**Computed band gap and surface energy for a set of films that contain arsenic**

The following table gathers calculated values of the band gap and surface energy for 10 films that contain arsenic. All of them come from PBE calculations carried out in GPAW.

```
crystal          crystal structure    film  band gap (eV)  surface energy (J/m²)
WAs2(110)                     C2/m  12.4 Å           0.00                  1.055
NbMoAs2(010)                P2_1/m   3.5 Å           0.00                  1.168
GeAs(100)                     I4mm  16.8 Å           0.00                  0.549
InAs(001)                     Pa-3   3.8 Å           1.70                  0.230
RuOsAs4(110)                  P2/m  10.6 Å           0.00                  1.270
GaCo2As(100)                  P2_1   9.3 Å           0.00                  1.585
MoAs(110)                     Pnma   8.9 Å           0.00                  1.778
GaAlAs2(11-20)                 R3m  10.1 Å           0.84                  0.645
Ba3Cd2As4(010)                C2/m   7.0 Å           0.00                  0.621
AlGaBiAs(11-20)                R3m   4.3 Å           1.33                  0.306
```

As a rule, crystals with a larger band gap tend to have a lower surface energy, though the tendency is not strict. The tendency breaks down for GaAlAs2(11-20) and GeAs(100): GaAlAs2(11-20) has the larger band gap of the two (0.84 eV against 0.00 eV), yet its surface energy (0.645 J/m²) is higher than that of GeAs(100) (0.549 J/m²). Of the crystals in the table, MoAs(110) has the highest surface energy, at 1.778 J/m², and InAs(001) the lowest, at 0.230 J/m².